### Data set: shear modulus, elastic constant C12, elastic constant C44 and volume per atom of crystals that contain ruthenium

This table lists the shear modulus, elastic constant C12, elastic constant C44 and volume per atom of 6 crystals that contain ruthenium. We calculate all values with PBE in VASP.

```
crystal	structure	shear modulus (GPa)	C12 (GPa)	C44 (GPa)	volume per atom (Å³)
Ag3Ru	Cu3Au type	29	116.86	59.4	16.80
CuRu	CsCl type	64	210.19	168.8	12.93
Al2NiRu	Heusler	85	144.79	114.4	12.82
Ru2SiAs	Heusler	95	165.81	100.6	13.67
NbAlRu2	Heusler	119	146.49	113.2	14.77
TaRuN	P4/nmm	152	249.86	131.0	12.16
```

The elastic constant C44 and the volume per atom tend to move in opposite directions: a higher elastic constant C44 usually comes with a smaller volume per atom. The tendency does not hold for CuRu and Al2NiRu. Although CuRu has a higher elastic constant C44 (168.8 GPa, against 114.4 GPa for Al2NiRu), its volume per atom of 12.93 Å³ is larger than the 12.82 Å³ of Al2NiRu. The volume per atom ranges from 12.16 Å³ for TaRuN to 16.80 Å³ for Ag3Ru.